Crystals of three elements and their volume per atom and minimum optical phonon frequency

This page gathers volume per atom and minimum optical phonon frequency for 20 crystals of three elements. None of these numbers are measured. They come from CHGNet 0.3.0+D3(BJ) calculations run in the chgnet package.

| crystal | volume per atom (Å³) | min. optical phonon at Γ (cm⁻¹) |
|---|---|---|
| Sc2AlN3 (Immm) | 10.160 | 188 |
| ScAl2N3 (P3m1) | 11.643 | 109 |
| Mg2SeS (P3m1) | 23.953 | 23 |
| La4PtO8 (Cmmm) | 14.220 | -125 |
| Sr2NCl (R-3m) | 22.550 | 73 |
| BaTiO3 (R3m) | 13.118 | 138 |
| PaBr3O (C2/m) | 29.177 | 17 |
| YNiBi (half-Heusler) | 22.103 | 102 |
| CoAgO2 (R-3m) | 11.052 | 57 |
| In6As5N (P31m) | 25.651 | 17 |
| YPtBi (half-Heusler) | 24.746 | 74 |
| Sc2AlN3 (P-3m1) | 10.149 | 140 |
| HfSnO4 (Cmmm) | 12.467 | 93 |
| LiAlO2 (R-3m) | 8.027 | 283 |
| AlInP2 (R3m) | 22.293 | 62 |
| GaInP2 (P3m1) | 22.312 | 26 |
| Zn2SeS (P3m1) | 21.099 | 20 |
| YPdBi (half-Heusler) | 24.431 | 96 |
| BiTeBr (Pnma) | 31.965 | 17 |
| InAlN2 (P3m1) | 12.994 | 118 |

- On the whole, a higher minimum optical phonon frequency goes with a smaller volume per atom in this table. Expect some exceptions.
- Not every pair follows this. For YPtBi the minimum optical phonon frequency is 74 cm⁻¹ and the volume per atom is 24.746 Å³. For La4PtO8 they are -125 cm⁻¹ and 14.220 Å³. So the higher minimum optical phonon frequency here comes with the larger volume per atom.
- LiAlO2 comes out on top in minimum optical phonon frequency, at 283 cm⁻¹, while La4PtO8 sits at the bottom with -125 cm⁻¹.

Negative values in this phonon table are the usual way of writing imaginary frequencies. If you see one, the structure is not stable as it stands.